The table below gives the minimum optical phonon frequency, band gap and maximum zone-centre phonon frequency without LO shift of 13 crystals of space group P6_3/mmc. All values were obtained from r2SCAN+D3(BJ)-ATM calculations carried out in the unnamed plane-wave code.

```
crystal  min. optical phonon at Γ (cm⁻¹)  band gap (eV)  max. phonon at Γ, no LO shift (cm⁻¹)
AlCuO2                              76.2          2.289                                   869
ScAuO2                              44.6          2.232                                   700
YCuO2                               37.1          2.966                                   739
LaCuO2                              29.2          2.754                                   715
MoS2                                29.1          1.057                                   474
WS2                                 23.7          1.173                                   443
AlCuS2                              23.0          1.713                                   510
LaAgO2                              22.9          3.334                                   627
WSe2                                20.4          1.171                                   310
InS                                 19.9          1.275                                   295
TaS2                                19.2          0.000                                   406
InSe                                16.1          0.877                                   228
InTe                                14.6          0.733                                   206
```

The maximum zone-centre phonon frequency without LO shift and the band gap broadly increase together across the table. AlCuO2 and LaAgO2 depart from this pattern: with 869 cm⁻¹ against 627 cm⁻¹, AlCuO2 has the higher maximum zone-centre phonon frequency without LO shift, yet its band gap of 2.289 eV is smaller than the 3.334 eV found for LaAgO2. A further exception is MoS2: its maximum zone-centre phonon frequency without LO shift of 474 cm⁻¹ is higher than that of InS (295 cm⁻¹), yet its band gap, 1.057 eV, is smaller than the 1.275 eV found for InS. At 3.334 eV, the band gap of LaAgO2 is the largest in the set. The smallest value, 0.000 eV, belongs to TaS2.